We report the calculated formation energy, mean nearest-neighbour distance, Young's modulus and bulk modulus of 16 crystals that contain lanthanum. All values come from SevenNet-0 runs in SevenNet.

```
crystal             formation energy (eV/atom)  mean nearest-neighbour distance (Å)  Young's modulus (GPa)  bulk modulus (GPa)
LaAlO3 (Imma)                            -3.34                                 2.03                  227.8               176.0
LaY5Nb2O14 (C2/m)                        -3.32                                 2.12                  176.9               130.6
LaLuO3 (Imma)                            -3.58                                 2.23                  161.7               134.0
LaAlO3 (R-3c)                            -3.34                                 2.04                  161.2               172.9
LaSbO4 (Cmc2_1)                          -2.39                                 2.06                  156.2               124.7
LaTaFe4Si4 (C2/m)                        -0.54                                 2.34                  142.1               177.8
La2ScInO6 (R3)                           -3.05                                 2.18                  136.6               113.6
La2YAlO6 (P2_1)                          -3.43                                 2.03                  123.9               103.9
La2SiGeO7 (Cm)                           -2.92                                 1.82                   93.8               105.9
La2NbCrGe6 (P-3m1)                       -0.59                                 2.67                   91.5                91.7
LaScAl4 (F-43m)                          -0.49                                 2.94                   65.8                77.7
La2TiBiO6 (R3)                           -2.78                                 2.13                   63.5                64.9
LaAgO2 (R-3m)                            -2.24                                 2.17                   62.0                86.3
KLaC2O6 (Pmn2_1)                         -2.22                                 1.57                   51.4                40.9
LaAs (P6_3/mmc)                          -1.33                                 3.02                   26.9                43.4
LaGdY10 (Cm)                              0.00                                 3.58                   14.4                36.1
```

LaAlO3 (Imma) has the highest Young's modulus in the table at 227.8 GPa, while LaGdY10 has the lowest at 14.4 GPa. Crystals with a higher bulk modulus tend to have a higher Young's modulus as well.

LaTaFe4Si4 departs from this trend: its bulk modulus of 177.8 GPa exceeds the 130.6 GPa of LaY5Nb2O14, yet its Young's modulus of 142.1 GPa is lower than the 176.9 GPa of LaY5Nb2O14. LaAlO3 (Imma) (bulk modulus 176.0 GPa, Young's modulus 227.8 GPa) and LaTaFe4Si4 (bulk modulus 177.8 GPa, Young's modulus 142.1 GPa) match in bulk modulus but not in Young's modulus.